### Calculated maximum atomic spin moment, maximum shift of a host atom and defect formation energy for point defects in crystals that contain sodium

Below, maximum atomic spin moment, maximum shift of a host atom and defect formation energy for 11 point defects in crystals that contain sodium. All of it was calculated in GPAW at the PBE level.

```
crystal    crystal structure                                                                         defect  max. spin moment of an atom (μB)  max. shift of a host atom (Å)  defect formation energy (eV)
NaMnAs                P4/nmm                                            As-on-Mn antisite, cell of 24 atoms                             3.484                           0.23                           1.7
NaBiBr2F2               P4mm     Br-on-Na antisite, +2% biaxial strain in the (001) plane, cell of 24 atoms                             0.707                           0.33                           5.2
NaLiS2                  P3m1                               S-on-Li antisite (site 2 of 4), cell of 48 atoms                             0.293                           0.29                           3.7
NaAuF4                I4/mcm                                                   Au vacancy, cell of 23 atoms                             0.293                           1.14                           5.0
NaScO2                  R-3m                                                   Sc vacancy, cell of 27 atoms                             0.222                           0.23                          12.7
NaLiC2                    C2                                               H interstitial, cell of 25 atoms                             0.216                           0.39                           2.1
Na3LiI4                P-43m                                              Cu interstitial, cell of 33 atoms                             0.179                           0.14                           2.8
NaAlO2                  R-3m  Na-on-Al antisite, +1.2% biaxial strain in the (0001) plane, cell of 28 atoms                             0.141                           0.23                           8.1
KNa2AuO2                Pnnm                                                    K vacancy, cell of 23 atoms                             0.099                           0.16                           2.5
NaLiBrCl                 R3m                                                   Br vacancy, cell of 27 atoms                             0.022                           0.15                           4.0
K2NaCl3                P-3m1                            Cl vacancy (next to 3 K and 3 Na), cell of 23 atoms                             0.012                           0.06                           4.5
```

Sort by maximum shift of a host atom and the maximum atomic spin moment mostly climbs along, though a few crystals step out of line. The trend fails for the H interstitial in NaLiC2 and the As-on-Mn antisite in NaMnAs. The H interstitial in NaLiC2 leads in maximum shift of a host atom, 0.39 Å to 0.23 Å, and yet its maximum atomic spin moment of 0.216 μB is smaller than the 3.484 μB of the As-on-Mn antisite in NaMnAs. The largest maximum shift of a host atom belongs to the Au vacancy in NaAuF4, at 1.14 Å, and the smallest maximum shift of a host atom to the Cl vacancy in K2NaCl3, at 0.06 Å. Each defect is neutral, and the energies count atoms as exchanged with the pure elements.